Collected below are the density of states near the Fermi level, mean nearest-neighbour distance and surface energy of 7 films with (001) faces, obtained from PBE calculations carried out with SIESTA.

```
crystal     crystal structure    film  DOS within 0.2 eV of the Fermi level (states/eV per atom)  mean nearest-neighbour distance (Å)  surface energy (J/m²)
Cu(001)                   fcc   3.6 Å                                                      0.325                                2.514                    1.8
Na(001)                 Pm-3n   7.5 Å                                                      0.382                                3.342                    0.3
MgZn(001)                C2/m   4.6 Å                                                      0.459                                2.757                    1.0
TaW2(001)                Fmmm  13.5 Å                                                      0.624                                2.739                    3.4
Cu2Ru(001)             I4/mmm  11.6 Å                                                      0.951                                2.558                    2.0
NiSi(001)                Pnma   5.5 Å                                                      0.647                                2.274                    2.0
AuPt3(001)               C2/c   6.9 Å                                                      1.593                                2.754                    1.6
```

Crystals with a larger mean nearest-neighbour distance tend to have a lower surface energy. The tendency is not without exceptions. Thus TaW2(001) has a larger mean nearest-neighbour distance than Cu(001) (2.739 Å against 2.514 Å), yet its surface energy is higher: 3.4 J/m² compared with 1.8 J/m². No crystal in the table exceeds Na(001) in mean nearest-neighbour distance (3.342 Å), and none falls below NiSi(001) (2.274 Å).